The defect formation energy and gap between filled and empty levels of point defects in crystals that contain selenium

The table lists the defect formation energy and gap between filled and empty levels of 17 point defects in crystals that contain selenium. All values were calculated with PBEsol in Quantum ESPRESSO.

| crystal | crystal structure | defect | defect formation energy (eV) | gap between filled and empty levels (eV) |
|---|---|---|---|---|
| Zn3SeS2 | R3m | Zn vacancy (site 1 of 6), cell of 35 atoms | 3.773 | 0.0 |
| PbSe | I4/mmm | Se vacancy, +1% biaxial strain in the (001) plane, cell of 31 atoms | 2.306 | 0.0 |
| ZnCdSe2 | P3m1 | Zn interstitial, cell of 33 atoms | 1.849 | 0.0 |
| Hg6Te3Se2S | P3m1 | Se vacancy (site 2 of 2), cell of 35 atoms | 1.403 | 0.0 |
| Ga4SeS3 | Pm | Ga vacancy (site 4 of 4), cell of 31 atoms | 2.778 | 0.0 |
| NaSbTeSe | R3m | Sb-on-Na antisite, cell of 28 atoms | 2.243 | 0.0 |
| Nb2SeCO2 | P2_1 | Nb vacancy (next to 2 C and 2 O), cell of 23 atoms | 3.686 | 0.0 |
| FeSbSe3 | R3 | Cu interstitial, cell of 31 atoms | 0.500 | 0.0 |
| Hg4TeSeS2 | P-4m2 | Hg interstitial, cell of 33 atoms | 1.010 | 0.0 |
| PdPtSe4 | P2_1/c | Pd vacancy, cell of 23 atoms | 1.556 | 0.0 |
| Ge4TeSe3 | R3m | Te vacancy, cell of 31 atoms | 1.585 | 0.2 |
| Pb4Te2SeS | Pmm2 | S-on-Se antisite, cell of 32 atoms | 0.030 | 0.2 |
| Cd5Te3Se2 | Cm | Cd-on-Te antisite (site 3 of 3), cell of 30 atoms | 2.713 | 0.4 |
| Li2Cu2TeSe | P4mm | Te-on-Se antisite, cell of 24 atoms | 0.474 | 0.5 |
| MgZn3CdSe5 | Imm2 | Se vacancy (site 5 of 5), cell of 29 atoms | 3.312 | 1.4 |
| ZnBe3SeO3 | Pm | Zn interstitial, cell of 33 atoms | 1.909 | 1.4 |
| BaSe | rock salt | Se interstitial, cell of 33 atoms | 5.425 | 1.6 |

The highest defect formation energy in the table is that of the Se interstitial in BaSe. The lowest is that of the S-on-Se antisite in Pb4Te2SeS. Compare the defect formation energy with the gap between filled and empty levels. No clear pattern connects the two in this table. Split the table into two groups. The 7 crystals that contain tellurium average 1.351 eV in defect formation energy. The rest average 2.709 eV. Each defect is neutral. The reference for its energy is exchange of atoms with the pure elements.